What follows is a table of volume per atom, density of states near the Fermi level and density for 8 crystals that contain indium, computed with LDA in SIESTA 5.4.2.

\begin{tabular}{lrrrr}
\hline
crystal & structure & volume per atom (Å³) & DOS within 0.2 eV of the Fermi level (states/eV per atom) & density (g/cm³) \\
\hline
InBi & rock salt & 29.267 & 0.6 & 9.19 \\
InBi & R-3m & 28.242 & 0.5 & 9.52 \\
InBSb2 & R3m & 25.413 & 0.2 & 6.03 \\
In4SbPN2 & Cm & 21.636 & 0.2 & 6.14 \\
In3Cu2 & P-3m1 & 18.406 & 0.4 & 8.51 \\
InBSbN & Cm & 17.495 & 0.3 & 6.20 \\
InNiPt2 & C2/m & 14.687 & 0.7 & 15.93 \\
InCoCuAu & F-43m & 14.246 & 0.7 & 12.65 \\
\hline
\end{tabular}

Of all entries, InNiPt2 shows the highest density, 15.93 g/cm³, and InBSb2 the lowest, 6.03 g/cm³. Mostly, the crystals with a higher density also show a higher density of states near the Fermi level. Against the tendency, InBi (R-3m) and InBi (rock salt) stand the other way round in density of states near the Fermi level: InBi (R-3m) has the higher density (9.52 g/cm³ vs. 9.19 g/cm³), but a density of states near the Fermi level of 0.5 states/eV per atom, which is lower than 0.6 states/eV per atom. Mean density: 6.12 g/cm³ for the 3 crystals that contain antimony, 11.16 g/cm³ for all the others.